The table below lists the density of states near the Fermi level and change in volume per atom of 13 point defects in crystals that contain thorium, all calculated with r2SCAN in the unnamed code.

```
crystal   crystal structure                                                               defect  DOS within 0.4 eV of the Fermi level (states/eV per atom)  change in volume (%)
ThIr2           cubic Laves                                           Ta-doped, cell of 24 atoms                                                        0.8                 -1.57
ThCoSn                P-62m                                           Al-doped, cell of 27 atoms                                                        0.5                 -1.06
ThAl2           cubic Laves                                           Zn-doped, cell of 24 atoms                                                        0.8                 -0.29
ThRu2Ge2             I4/mmm                                           As-doped, cell of 25 atoms                                                        0.4                 -0.04
ThWB4                  Cmmm                                           Mo-doped, cell of 24 atoms                                                        0.3                  0.01
ThPd                   Pnma                                           Pt-doped, cell of 32 atoms                                                        0.8                  0.04
ThOs2B2                Fddd                                           La-doped, cell of 30 atoms                                                        0.3                  0.23
ThTiB4                 Cmmm                                           La-doped, cell of 24 atoms                                                        0.3                  0.56
ThTc2Si2             I4/mmm  Sr-doped, +1.6% biaxial strain in the (001) plane, cell of 25 atoms                                                        0.8                  0.89
ThIrSi3                I4mm                      16.7% Ga, −2% biaxial strain in the (001) plane                                                        0.4                  1.36
Th4AsP3               Im-3m                                           Sn-doped, cell of 32 atoms                                                        0.7                  1.49
ThInNi                P-62m                                                             16.7% Pt                                                        0.5                  1.65
ThNi2P2              P4/nmm                                                               25% Ba                                                        0.4                  2.58
```

Plotting the density of states near the Fermi level against the change in volume per atom for this set gives no clear pattern. No crystal in the table has a change in volume per atom above that of ThNi2P2 with 25% Ba (2.58 %) or below that of Ta-doped ThIr2 (-1.57 %).